Calculated density of states near the Fermi level and maximum atomic spin moment of crystals of space group P4/mmm

We calculated the density of states near the Fermi level and maximum atomic spin moment of 8 crystals of space group P4/mmm. The method was r2SCAN-L, and the program was VASP. The results are in the table.

| crystal | DOS within 0.2 eV of the Fermi level (states/eV per atom) | max. spin moment of an atom (μB) |
|---|---|---|
| CaNiO2 | 0.523 | 0.19 |
| NiPt | 1.177 | 0.78 |
| CaCrO2 | 0.521 | 2.71 |
| FeNi | 0.597 | 2.72 |
| FeCu | 0.760 | 2.74 |
| FePt | 0.656 | 3.04 |
| CaMnO2 | 0.234 | 3.23 |
| FeNiPt2 | 0.788 | 3.23 |

Of all the crystals, NiPt reached the highest density of states near the Fermi level: 1.177 states/eV per atom. CaMnO2 had the lowest density of states near the Fermi level: 0.234 states/eV per atom. We looked for a link between density of states near the Fermi level and maximum atomic spin moment. The table showed none that was clear. The 3 crystals that contain calcium had a mean density of states near the Fermi level of 0.426 states/eV per atom. The others averaged 0.796 states/eV per atom.